## Fermi velocity and density of states near the Fermi level of crystals that contain nickel: calculated values

Calculations with LDA in CP2K 2026.2 provided the Fermi velocity and density of states near the Fermi level of the 12 crystals that contain nickel collected in the following table. The calculations rest on crystal structures obtained beforehand by relaxation with PBE. The column for mean atomic mass is derived from the composition of each crystal rather than from the calculations.

\begin{tabular}{lrrr}
\hline
crystal & mean atomic mass (u) & mean Fermi velocity (×10⁵ m/s) & DOS within 0.2 eV of the Fermi level (states/eV per atom) \\
\hline
ZrNi (Cmcm) & 75 & 3.1 & 0.71 \\
CoNiCuMo (I-4m2) & 69 & 2.8 & 0.80 \\
Ni2PI (Cm) & 69 & 3.6 & 0.67 \\
Fe2Ni (P-3m1) & 57 & 2.6 & 1.26 \\
Fe2Ni (I4/mmm) & 57 & 3.6 & 0.81 \\
Fe3Ni (Cu3Au type) & 57 & 2.7 & 1.14 \\
VNi2 (Immm) & 56 & 3.4 & 0.90 \\
AlNiCu (half-Heusler) & 50 & 6.9 & 0.50 \\
CoNiSi2 (Pmm2) & 43 & 3.6 & 0.42 \\
Ni2H (R-3m) & 39 & 2.2 & 1.17 \\
NiSi2 (fluorite) & 38 & 7.0 & 0.30 \\
CoNiB2 (Amm2) & 35 & 3.2 & 0.53 \\
\hline
\end{tabular}

Of all the entries, NiSi2 shows the highest Fermi velocity (7.0 ×10⁵ m/s), while Ni2H shows the lowest Fermi velocity (2.2 ×10⁵ m/s). In general, the density of states near the Fermi level tends to be lower where the Fermi velocity is higher. A counterexample is provided by Fe2Ni (I4/mmm) and CoNiB2. With a Fermi velocity of 3.6 ×10⁵ m/s, Fe2Ni (I4/mmm) exceeds the 3.2 ×10⁵ m/s of CoNiB2 in this respect, yet its density of states near the Fermi level is higher: 0.81 states/eV per atom, as opposed to 0.53 states/eV per atom for CoNiB2. A further exception is found for VNi2 and ZrNi: VNi2 has the higher Fermi velocity of the two (3.4 ×10⁵ m/s against 3.1 ×10⁵ m/s), yet its density of states near the Fermi level of 0.90 states/eV per atom is higher than that of ZrNi (0.71 states/eV per atom).